For 11 crystals of space group Immm we compute the transverse speed of sound and density with MACE-MPA-0 in MACE. The table gives the values.

```
crystal     transverse speed of sound (km/s)  density (g/cm³)
Fe3Ni2                                  2.83              8.2
Ca2MgSe3                                2.92              3.8
La3Sn2N3O4                              2.95              7.1
Li9SbAs2                                3.10              3.0
Lu2TaNbO8                               3.20              8.0
La3Ge2N3O4                              3.33              7.1
Co2Ni3Si10                              3.64              4.8
La3Si2N3O4                              3.82              6.6
Ca2MgS3                                 3.94              2.6
LuY2N3                                  4.03              7.6
Ta2NbC3                                 4.14             12.0
```

In this table the transverse speed of sound and the density show no clear relation. The transverse speed of sound is highest for Ta2NbC3, at 4.14 km/s, and lowest for Fe3Ni2, at 2.83 km/s. The transverse speed of sound falls steadily through the series La3Si2N3O4 3.82 km/s, La3Ge2N3O4 3.33 km/s, La3Sn2N3O4 2.95 km/s, in which one element descends its group.